Here we have 9 crystals that contain zinc, and the table gives their density and mean nearest-neighbour distance as we calculate them with PET-OMAD-S+D3(BJ) in UPET. We don't compute the mean atomic mass. It follows directly from the chemical formula.

```
crystal        structure  density (g/cm³)  mean nearest-neighbour distance (Å)  mean atomic mass (u)
Zn2Hg3Te4Se          R3m            7.410                                2.645                132.19
ZnCdHgTe3           Imm2            6.800                                2.695                126.86
ZnCdHg2S4           Amm2            6.435                                2.404                 88.40
ZnSiAs2            I-42d            4.873                                2.364                 60.83
Zn7Se2S5           I-4m2            4.722                                2.318                 55.42
Zn3CdSn2O8            Pm            6.791                                1.987                 48.14
MgZn3Si2Sn2N8         C2            5.589                                1.859                 39.13
ZnGeO3               R-3            6.337                                1.894                 37.20
ZnAl2O4           spinel            4.665                                1.912                 26.19
```

The table shows a clear tendency. Crystals whose mean atomic mass is higher mostly have a mean nearest-neighbour distance that is larger too. One exception shows up with MgZn3Si2Sn2N8 and ZnAl2O4: MgZn3Si2Sn2N8 has the higher mean atomic mass (39.13 u against 26.19 u), and still its mean nearest-neighbour distance is smaller, 1.859 Å against 1.912 Å. The mean nearest-neighbour distance runs from 1.859 Å for MgZn3Si2Sn2N8 up to 2.695 Å for ZnCdHgTe3.